Computed formation energy and volume per atom across crystals that contain copper

The table below lists the formation energy and volume per atom of 6 crystals that contain copper, calculated with PET-OMat-S in UPET 0.3.1.

| crystal | structure | formation energy (eV/atom) | volume per atom (Å³) |
|---|---|---|---|
| Al3CoNiCu | P3m1 | -0.477 | 12.256 |
| Cu2Ru | I4/mmm | 0.239 | 12.629 |
| Cu2AuAsSe4 | P-42m | -0.071 | 23.590 |
| Cu3AsSe2S2 | Cmm2 | -0.171 | 20.345 |
| Ni2Cu5 | R-3m | 0.005 | 11.419 |
| Al3NiCu2 | P-3m1 | -0.357 | 12.730 |

Sorting by volume per atom does not bring the formation energies into any recognisable pattern. Cu2Ru and Al3NiCu2 have nearly the same volume per atom (12.629 Å³ and 12.730 Å³) but clearly different formation energies (0.239 eV/atom and -0.357 eV/atom).